Calculated band gaps for crystals that contain tellurium

Listed are 10 crystals that contain tellurium with their band gaps, as calculated in VASP with HSE03. These calculations used structures relaxed previously with rev-vdW-DF2. Unlike the other columns, the mean atomic mass followed directly from the formula.

| crystal | mean atomic mass (u) | band gap (eV) |
|---|---|---|
| WMo3Te6SeS (Pm) | 112 | 0.97 |
| MnGeBi2Te5 (P3m1) | 132 | 0.82 |
| GeBi2Te4 (R-3m) | 143 | 0.75 |
| GaInTe2 (P3m1) | 110 | 0.57 |
| GeBi2Te2Se2 (R3m) | 129 | 0.46 |
| Ga2Ge2Te5 (P-3m1) | 103 | 0.00 |
| GaGe2BiTe5 (P3m1) | 118 | 0.00 |
| CdSnTe2 (P4mm) | 122 | 0.00 |
| Al2Ge2Te5 (P-3m1) | 93 | 0.00 |
| PtTe2 (CdI2 type) | 150 | 0.00 |

The band gap and the mean atomic mass did not follow each other in any clear way here.